Properties of crystals that contain barium: elastic constant C12, linear thermal expansion coefficient at 300 K and maximum zone-centre phonon frequency without LO shift

In the following table, 13 crystals that contain barium are compared by their elastic constant C12, linear thermal expansion coefficient at 300 K and maximum zone-centre phonon frequency without LO shift, as calculated with PBEsol in VASP.

\begin{tabular}{lrrrr}
\hline
crystal & structure & C12 (GPa) & linear thermal expansion at 300 K (×10⁻⁶/K) & max. phonon at Γ, no LO shift (cm⁻¹) \\
\hline
BaAgBi & P6\_3/mmc & 36 & 14.59 & 129.67 \\
BaNa2 & P6\_3/mmc & 6 & 37.14 & 158.59 \\
BaMg2 & P6\_3/mmc & 15 & 23.12 & 226.65 \\
BaSe3 & P-42\_1m & 34 & 21.00 & 242.58 \\
BaZn2P2 & I4/mmm & 20 & 16.88 & 301.03 \\
BaLiBi & P6\_3/mmc & 12 & 14.19 & 318.91 \\
BaFe2As2 & I4/mmm & 54 & 10.00 & 323.89 \\
BaRh2P2 & I4/mmm & 78 & 10.91 & 383.66 \\
BaZn2Si2 & I4/mmm & 35 & 14.29 & 384.78 \\
BaSi2 & CdI2 type & 37 & 10.51 & 415.88 \\
BaCu2O2 & I4\_1/amd & 39 & 8.33 & 609.13 \\
Ba2CuBrO2 & R-3m & 40 & 11.55 & 646.37 \\
Ba2ZrTiO6 & Fm-3m & 98 & 8.84 & 771.23 \\
\hline
\end{tabular}

- Among these crystals, Ba2ZrTiO6 shows the highest maximum zone-centre phonon frequency without LO shift (771.23 cm⁻¹), while BaAgBi shows the lowest (129.67 cm⁻¹).
- Across the table, the maximum zone-centre phonon frequency without LO shift is usually lower where the linear thermal expansion coefficient at 300 K is larger.
- Against this tendency, the maximum zone-centre phonon frequency without LO shift of Ba2CuBrO2 is higher than that of BaFe2As2, 646.37 cm⁻¹ as opposed to 323.89 cm⁻¹, even though Ba2CuBrO2 has the larger linear thermal expansion coefficient at 300 K of the two (11.55 ×10⁻⁶/K as opposed to 10.00 ×10⁻⁶/K).
- For the 3 crystals that contain oxygen, the mean maximum zone-centre phonon frequency without LO shift comes to 675.58 cm⁻¹, whereas the other crystals average 288.56 cm⁻¹.